**Density, band gap and mean nearest-neighbour distance of crystals that contain potassium**

The density, band gap and mean nearest-neighbour distance shown for these 12 crystals that contain potassium are calculated values, obtained with r2SCAN+rVV10 in VASP 6.6.1. The mean atomic mass column is read off the formula, not computed in the runs.

```
crystal              density (g/cm³)  mean atomic mass (u)  band gap (eV)  mean nearest-neighbour distance (Å)
KNa3Br4 (Pm-3m)                 3.15                 53.46          4.788                               3.0424
K2BrCl (R-3m)                   2.47                 48.39          5.194                               3.1685
K2HF (P4/mmm)                   2.07                 24.55          4.475                               2.6979
RbKW2O6 (Fm-3m)                 7.97                 58.82          0.000                               2.1345
KRh2P2 (I4/mmm)                 5.19                 61.37          0.000                               2.5375
K4PbO4 (P-1)                    3.83                 47.51          2.094                               2.3430
KBr (rock salt)                 2.82                 59.50          5.048                               3.2723
KNaTa2O6 (Amm2)                 6.93                 52.00          2.680                               2.1363
K2PtH4 (I4/mmm)                 3.72                 39.62          2.959                               1.9791
KMnSb (P4/nmm)                  4.11                 71.93          1.236                               3.0358
KF (rock salt)                  2.62                 29.05          6.915                               2.6399
K2Te (antifluorite)             2.54                 68.60          2.527                               3.5202
```

Of all the crystals listed, K2Te has the largest mean nearest-neighbour distance (3.5202 Å) and K2PtH4 the smallest mean nearest-neighbour distance (1.9791 Å). Sorting the table by mean nearest-neighbour distance reveals a broad trend: crystals with a larger mean nearest-neighbour distance mostly have a lower density. One pair that goes against it is KBr and K2HF. Although KBr has the larger mean nearest-neighbour distance, 3.2723 Å compared with 2.6979 Å, its density of 2.82 g/cm³ is higher than the 2.07 g/cm³ of K2HF.